## Computed data for crystals of space group R-3m that contain sulfur: lattice parameter c, bulk modulus and elastic constant C13

The table lists the calculated lattice parameter c, bulk modulus and elastic constant C13 of 6 crystals of space group R-3m that contain sulfur, obtained with WC in SIESTA.

| crystal | c (Å) | bulk modulus (GPa) | C13 (GPa) |
|---|---|---|---|
| Hg2SeS | 19.40 | 87.6 | 74.47 |
| ZnPbS2 | 19.38 | 84.6 | 65.54 |
| LiYS2 | 18.27 | 53.0 | 25.44 |
| RbYS2 | 22.72 | 46.3 | 25.32 |
| KYS2 | 21.81 | 46.8 | 24.97 |
| NaYS2 | 19.87 | 48.0 | 23.93 |

The bulk modulus is highest for Hg2SeS (87.6 GPa) and lowest for RbYS2 (46.3 GPa). In general, the elastic constant C13 is higher for crystals whose bulk modulus is higher.

NaYS2 runs against this tendency: its bulk modulus is higher than that of RbYS2 (48.0 GPa vs. 46.3 GPa), but its elastic constant C13 is lower (23.93 GPa vs. 25.32 GPa). The bulk modulus drops at each step along LiYS2 53.0 GPa, NaYS2 48.0 GPa, KYS2 46.8 GPa, RbYS2 46.3 GPa, in which one element moves down its group.